Maximum atomic spin moment and maximum gap near the Fermi level of point defects in crystals that contain strontium

Here we look at 9 point defects in crystals that contain strontium. For each of them the table gives the maximum atomic spin moment and maximum gap near the Fermi level, calculated with PBEsol in SIESTA. These calculations start from structures that had been relaxed with r2SCAN, not with the method used for the values themselves.

\begin{tabular}{lrrrr}
\hline
crystal & crystal structure & defect & max. spin moment of an atom (μB) & max. gap near the Fermi level (eV) \\
\hline
Sr3Te2Se & P-6m2 & Se vacancy, cell of 23 atoms & 0.000 & 1.42 \\
Sr2TaInO6 & C2/m & Sr vacancy, cell of 29 atoms & 0.339 & 4.06 \\
Sr3P2O8 & R-3m & 3.12\% F & 0.452 & 2.60 \\
SrMg2N2 & P4mm & Si-doped, cell of 40 atoms & 0.476 & 0.43 \\
Sr2FeH6 & Fm-3m & H vacancy, cell of 35 atoms & 0.605 & 0.56 \\
Sr2ZrTiO6 & I4/m & Zr vacancy, cell of 39 atoms & 0.633 & 2.25 \\
Ba3SrMo4O16 & P1 & F-doped, cell of 48 atoms & 0.677 & 3.15 \\
SrWO4 & I4\_1/a & W vacancy, cell of 23 atoms & 1.486 & 1.69 \\
SrTiO3 & I4/mcm & Mn-doped, cell of 40 atoms & 2.594 & 1.44 \\
\hline
\end{tabular}

- The maximum gap near the Fermi level of the Sr vacancy in Sr2TaInO6, 4.06 eV, is the largest in the table, while that of Si-doped SrMg2N2, 0.43 eV, is the smallest.
- No clear connection between the maximum gap near the Fermi level and the maximum atomic spin moment can be seen among the crystals listed.
- On average, the maximum gap near the Fermi level is 2.53 eV for the 6 crystals that contain oxygen and 0.80 eV for the rest.
- Although the Se vacancy in Sr3Te2Se and Mn-doped SrTiO3 differ little in maximum gap near the Fermi level (1.42 eV against 1.44 eV), their maximum atomic spin moments are clearly apart: 0.000 μB against 2.594 μB.